Volume per atom and band gap of crystals of space group P-42m

This table lists the volume per atom and band gap of 7 crystals of space group P-42m. The values were calculated with r2SCAN in GPAW. The mean atomic mass follows from the formula alone. No calculation was needed for it.

<table>
<tr><th>crystal</th><th>volume per atom (Å³)</th><th>band gap (eV)</th><th>mean atomic mass (u)</th></tr>
<tr><td>Ag2HgI4</td><td>38.817</td><td>1.5</td><td>132.0</td></tr>
<tr><td>Na2HgI4</td><td>43.703</td><td>2.4</td><td>107.7</td></tr>
<tr><td>In2CdSe4</td><td>29.160</td><td>1.3</td><td>94.0</td></tr>
<tr><td>Al2GaInSb4</td><td>30.486</td><td>0.6</td><td>90.7</td></tr>
<tr><td>Sc2CdSe4</td><td>29.737</td><td>2.2</td><td>74.0</td></tr>
<tr><td>AlGa2InAs4</td><td>24.187</td><td>0.9</td><td>72.6</td></tr>
<tr><td>Si2Ge5Sn</td><td>23.458</td><td>0.2</td><td>67.3</td></tr>
</table>

Crystals with a higher mean atomic mass tend to have a larger volume per atom as well. This is a general trend and not a strict rule. Comparing Ag2HgI4 and Na2HgI4 shows an exception. The mean atomic mass is higher for Ag2HgI4 (132.0 u) than for Na2HgI4 (107.7 u). The volume per atom, however, is smaller for Ag2HgI4 (38.817 Å³) than for Na2HgI4 (43.703 Å³). The volume per atom ranges from 23.458 Å³ for Si2Ge5Sn to 43.703 Å³ for Na2HgI4.